Density, volume per atom and formation energy of crystals that contain silicon

This brief covers 11 crystals that contain silicon. Their density, volume per atom and formation energy were calculated with MACE-MPA-0, run in MACE 0.3.16. Mean atomic masses are given for reference and follow from the formulae. Not all of these crystals need be makeable, as calculations of this kind do not show that, and some exist only on paper.

```
crystal,structure,mean atomic mass (u),density (g/cm³),volume per atom (Å³),formation energy (eV/atom)
Li2BeSiO4,Pc,14.4,2.59,9.20,-2.7595
Ti3NbSi8,Pmm2,38.4,4.41,14.46,-0.5428
CrFeSi2,P2_1,41.0,5.78,11.78,-0.3846
Co4Ni4Si5Ge3,Pm,51.8,6.92,12.43,-0.4334
Si7Sn3,R3m,55.3,3.72,24.66,0.1400
Lu2NiSiS6,P4/mmm,62.9,5.61,18.63,-0.7556
Fe3Ni2Pd4Si3,P-3m1,66.2,8.46,13.00,-0.2484
Li4Au2SiSn,R3m,71.1,7.45,15.83,-0.4880
Nb3Si,P4_2/n,76.7,7.45,17.10,-0.4679
PtIrRu3Si5,P4mm,83.1,10.51,13.12,-0.4764
Zr3W2Si3,P6_3/mcm,90.7,8.90,16.92,-0.6408
```

No clear link between the density and the formation energy appears in these data. The formation energy of Si7Sn3 is the highest in the table, at 0.1400 eV/atom, and that of Li2BeSiO4 the lowest, at -2.7595 eV/atom.